On the surface energy and mean nearest-neighbour distance of films that contain indium

In the table that follows, 9 films that contain indium are listed together with their surface energy and mean nearest-neighbour distance, as calculated with SevenNet-l3i5 in SevenNet 0.13.0.

```
crystal          crystal structure    film  surface energy (J/m²)  mean nearest-neighbour distance (Å)
AlInAsP(11-20)                 R3m   6.2 Å                    0.6                                2.447
InAlN2(11-20)                 P3m1   8.3 Å                    1.2                                1.934
Ga4InSb5(11-20)                R3m   8.9 Å                    0.3                                2.676
InN(11-20)                wurtzite   5.4 Å                    1.2                                2.113
In2Si2O7(110)                 C2/m  10.4 Å                    0.8                                1.736
Sc3AlInN5(110)                I4mm   8.9 Å                    0.8                                2.126
InAs(110)              zinc blende  10.7 Å                    0.4                                2.667
YGaIn2N4(010)                   Cm   8.9 Å                    1.0                                2.048
TaInSe2(11-20)               P-6m2   6.8 Å                    0.7                                2.661
```

The surface energy tends to be lower where the mean nearest-neighbour distance is larger. An exception is provided by InN(11-20) and In2Si2O7(110). The mean nearest-neighbour distance is larger for InN(11-20), at 2.113 Å compared with 1.736 Å, yet the surface energy of InN(11-20) is higher, at 1.2 J/m² compared with 0.8 J/m². The comparison of Ga4InSb5(11-20) with TaInSe2(11-20) is instructive. With a mean nearest-neighbour distance of 2.676 Å and 2.661 Å, respectively, the two are almost alike in this respect, but their surface energies of 0.3 J/m² and 0.7 J/m² are clearly distinct.